The table below gives the longitudinal speed of sound, elastic constant C13, transverse speed of sound and volume per atom of 14 crystals of space group P3m1 that contain carbon. I calculated all values with PBEsol in VASP.

```
crystal     longitudinal speed of sound (km/s)  C13 (GPa)  transverse speed of sound (km/s)  volume per atom (Å³)
AlSiCN                                   11.13      84.14                              6.65                  10.4
V2WCN2                                    8.53     151.36                              5.19                   9.1
Si7C                                      8.51      49.09                              4.87                  17.5
Si3C                                      8.12      92.02                              4.45                  14.4
ZrNbCN                                    8.09     148.63                              4.60                  11.5
VWCN                                      7.97     151.26                              4.85                   9.5
HfTi2CN2                                  7.93     168.68                              4.76                  10.3
Nb2WCN2                                   7.89     160.28                              4.68                  10.6
TaNb2CN2                                  7.64     135.28                              4.48                  10.8
Hf2NbCN2                                  6.69     191.57                              3.94                  11.3
Sc2CS                                     6.19      69.89                              2.61                  19.5
TaNbC                                     6.04     138.31                              3.30                  13.7
ZrTa3Al2C2                                5.91     117.19                              3.50                  14.7
Ta2VWC2                                   5.80     157.80                              3.20                  12.6
```

The volume per atom is largest for Sc2CS and smallest for V2WCN2, with values of 19.5 Å³ and 9.1 Å³. Crystals with a higher transverse speed of sound mostly have a smaller volume per atom. The tendency does not hold for Si7C and Hf2NbCN2. The transverse speed of sound is 4.87 km/s for Si7C and 3.94 km/s for Hf2NbCN2, so it is higher for Si7C, whereas the volume per atom of Si7C (17.5 Å³) is larger than that of Hf2NbCN2 (11.3 Å³). Of the crystals in the table, 8 contain nitrogen. Their mean volume per atom is 10.4 Å³, compared with 15.4 Å³ for the remaining ones. Si7C and VWCN are almost alike in transverse speed of sound, at 4.87 km/s and 4.85 km/s, while their volume per atom differs clearly, being 17.5 Å³ for Si7C and 9.5 Å³ for VWCN.